**Effective electron mass and minimum direct gap of crystals of two elements**

For 15 crystals of two elements, the effective electron mass and minimum direct gap were calculated with GLLB-SC using GPAW, and the results are collected below. The crystal structures were relaxed with PBEsol before these calculations. The mean atomic mass in the table is not a calculated result. It follows directly from the formula.

| crystal | structure | electron mass (mₑ) | mean atomic mass (u) | minimum direct gap (eV) |
|---|---|---|---|---|
| HfO2 | P2_1/c | 1.41 | 70.16 | 7.07 |
| NaN3 | C2/m | 1.37 | 16.25 | 6.74 |
| KO | P6_3/mmc | 1.20 | 27.55 | 5.32 |
| CsO | Immm | 0.75 | 74.45 | 4.78 |
| SiO2 | P4_12_12 | 0.58 | 20.03 | 9.84 |
| MgF2 | fluorite | 0.58 | 20.77 | 12.17 |
| SrF2 | fluorite | 0.57 | 41.87 | 12.95 |
| BaF2 | fluorite | 0.52 | 58.44 | 12.81 |
| GeO2 | P3_221 | 0.46 | 34.88 | 6.31 |
| Li3Bi | Fm-3m | 0.34 | 57.45 | 1.90 |
| AlP | zinc blende | 0.33 | 28.98 | 4.74 |
| ZnO | rock salt | 0.22 | 40.69 | 3.45 |
| Cs3Bi | Fm-3m | 0.20 | 151.93 | 2.41 |
| K3Bi | Fm-3m | 0.16 | 81.57 | 1.94 |
| TeSe5 | C2 | 0.10 | 87.08 | 0.67 |

A larger effective electron mass tends to come with a larger minimum direct gap in this table. NaN3 does not fit this tendency. Its effective electron mass is larger than that of SrF2 (1.37 mₑ against 0.57 mₑ), yet its minimum direct gap is smaller (6.74 eV against 12.95 eV).